For 7 point defects in crystals that contain nitrogen, I computed the outward shift of the neighbours and maximum shift of a host atom with UPET 0.3.1 at the PET-OMat-S+D3(BJ) level, and the results are collected in the following table.

| crystal | crystal structure | defect | mean outward shift of neighbours (Å) | max. shift of a host atom (Å) |
|---|---|---|---|---|
| Al3BN4 | Cmc2_1 | B vacancy, cell of 31 atoms | 0.30 | 0.344 |
| Sc5In2N7 | C2/m | In-on-N antisite (site 2 of 4), cell of 28 atoms | 0.26 | 0.289 |
| Al5InN6 | Cm | Al vacancy (site 4 of 5), cell of 35 atoms | 0.20 | 0.297 |
| InN | wurtzite | In vacancy, −1.5% biaxial strain in the (0001) plane, cell of 35 atoms | 0.14 | 0.223 |
| MgSiN2 | Pna2_1 | N vacancy (site 1 of 2), cell of 31 atoms | 0.04 | 0.050 |
| GaBPN | P-6m2 | Ga vacancy, cell of 35 atoms | 0.02 | 0.140 |
| Hf5GeN8 | Pm | N vacancy (site 8 of 8), cell of 27 atoms | -0.01 | 0.077 |

The B vacancy in Al3BN4 has the largest outward shift of the neighbours in the table, at 0.30 Å, while the N vacancy in Hf5GeN8 has the smallest, at -0.01 Å. Crystals with a larger maximum shift of a host atom mostly have a larger outward shift of the neighbours as well.

The Al vacancy in Al5InN6 does not fit this tendency: its maximum shift of a host atom is larger than that of the In-on-N antisite in Sc5In2N7 (0.297 Å against 0.289 Å), yet its outward shift of the neighbours is smaller (0.20 Å against 0.26 Å). Of the crystals in the table, 3 contain indium. Their mean outward shift of the neighbours is 0.20 Å, compared with 0.09 Å for the remaining ones.